Calculated volume per atom, density and formation energy of crystals that contain carbon

This table gives volume per atom, density and formation energy for 16 crystals that contain carbon. They were computed in SIESTA 5.4.2 at the PBE level. The mean atomic mass is taken from the formula rather than from the calculations. PBE usually gives volumes slightly larger than measured, and therefore densities slightly too low.

| crystal | structure | volume per atom (Å³) | density (g/cm³) | mean atomic mass (u) | formation energy (eV/atom) |
|---|---|---|---|---|---|
| TaVCN | P4/mmm | 10.06 | 10.638 | 64 | -0.874 |
| Ti2TaC3 | P-3m1 | 10.60 | 8.168 | 52 | -0.900 |
| Hf3Ti3CN5 | P2/m | 10.96 | 9.610 | 63 | -1.766 |
| HfTiC2 | P4/nmm | 11.52 | 9.024 | 63 | -0.922 |
| Ge2Sn3C9 | R3m | 12.40 | 5.831 | 44 | 1.020 |
| Mo3SiC4 | P-43m | 12.43 | 6.079 | 45 | 0.424 |
| Ru4Si3C | R3 | 12.78 | 8.130 | 63 | -0.211 |
| TiWC | R3m | 12.79 | 10.550 | 81 | -0.419 |
| Si5C3 | P-43m | 12.86 | 2.849 | 22 | 0.181 |
| ScZrRu6C2 | P4/mmm | 13.70 | 9.295 | 77 | -0.351 |
| Zr3Hf3C2N2 | R-3 | 14.77 | 9.684 | 86 | -1.152 |
| Si5Ge3C2 | I-4m2 | 16.84 | 3.770 | 38 | 0.290 |
| Zr3HfAl2C2 | P3m1 | 17.31 | 6.359 | 66 | -0.731 |
| Si7C | P-43m | 17.77 | 2.436 | 26 | 0.180 |
| InCd2C | Cmcm | 21.36 | 6.835 | 88 | 0.808 |
| Cs4AuRhC4 | P-3m1 | 30.21 | 4.834 | 88 | 0.024 |

Crystals with a higher density mostly have a lower formation energy. Ge2Sn3C9 departs from this pattern relative to Si7C. Its density is higher, 5.831 g/cm³ against 2.436 g/cm³, while its formation energy is higher, 1.020 eV/atom against 0.180 eV/atom. The 3 crystals that contain nitrogen have a mean formation energy of -1.264 eV/atom, the others one of -0.047 eV/atom.